Here we have 7 films that contain tellurium, and the table gives their electron affinity and band gap as we calculate them with rVV10 in VASP 6.6.1. The geometry comes from another method: we relax each crystal structure with PBEsol before computing anything else.

```
crystal           crystal structure                    film  electron affinity (eV)  band gap (eV)
Cs2RbIn3Te6(101)                  –  8 Å, Cs at the surface                     3.2            1.3
RbInTe2(101)                      –  8 Å, Rb at the surface                     3.4            1.3
RbK2In3Te6(101)                   –   8 Å, K at the surface                     3.5            1.3
RbIn3Au2Te6(101)                  –  8 Å, Au at the surface                     4.1            1.1
Ge4SnTe5(010)                    Cm                   8.4 Å                     4.2            0.5
GaAuTeSe(11-20)                 R3m                   8.6 Å                     4.4            0.8
CdCu2SiTe4(100)               I-42m                  15.2 Å                     4.7            0.6
```

CdCu2SiTe4(100) has the largest electron affinity in the table, 4.7 eV, and Cs2RbIn3Te6(101) has the smallest, 3.2 eV. Band gap and electron affinity tend to pull in opposite directions here: a larger band gap usually comes with a smaller electron affinity. Not every pair follows it. GaAuTeSe(11-20) has a band gap of 0.8 eV and Ge4SnTe5(010) one of 0.5 eV, but the electron affinity of GaAuTeSe(11-20) is 4.4 eV, which is larger than the 4.2 eV of Ge4SnTe5(010). Among these crystals, 4 contain indium. Their electron affinity averages 3.5 eV, compared with 4.4 eV for the others.